Here we have 14 point defects in crystals that contain scandium, and for each one the table lists the distance to the site's neighbours and change in volume per atom, all calculated with PBEsol in Quantum ESPRESSO 7.5.

```
crystal	crystal structure	defect	mean distance to neighbours (Å)	change in volume (%)
Sc4AlN5	Immm	20% Ge	2.728	19.19
Sc5GaN6	P4/mmm	16.7% Si	2.833	17.24
YSc2GaN4	Pmmm	Si-doped, cell of 32 atoms	2.499	4.76
ScN	rock salt	S-doped, cell of 32 atoms	2.398	3.06
ScTaSi2O8	I-4m2	Ga-doped, cell of 36 atoms	1.797	1.89
Sr3Sc2Cu2S2O5	I4/mmm	Se-doped, cell of 28 atoms	2.533	1.36
ScPdSb	Imm2	Au-doped, +0.75% biaxial strain in the (110) plane, cell of 24 atoms	2.789	0.54
Sc2AlInN4	I4/mmm	O-doped, cell of 32 atoms	2.273	0.01
YSc2N3	Immm	Ca-doped, cell of 30 atoms	2.389	-0.10
Y2ScAlN4	R3m	O-doped, cell of 32 atoms	2.326	-0.31
Sc5AlN6	P2/m	O-doped, cell of 24 atoms	2.241	-0.52
Sc3GaN4	Pmmm	25% O	2.227	-1.12
Y2Sc2AlN5	R3m	Hf-doped, cell of 30 atoms	2.223	-1.53
Sc4InN5	I4/m	Al-doped, cell of 40 atoms	2.168	-1.67
```

If we look down the change in volume per atom column, Sc4AlN5 with 20% Ge has the largest change in volume per atom, 19.19 %, while Al-doped Sc4InN5 has the smallest change in volume per atom, -1.67 %. There's a trend here: go to a larger distance to the site's neighbours and the change in volume per atom tends to be larger too. Take O-doped Y2ScAlN4 and Ga-doped ScTaSi2O8, though. The distance to the site's neighbours of O-doped Y2ScAlN4 is larger, 2.326 Å to 1.797 Å, but its change in volume per atom, at -0.31 %, is smaller than the 1.89 % of Ga-doped ScTaSi2O8.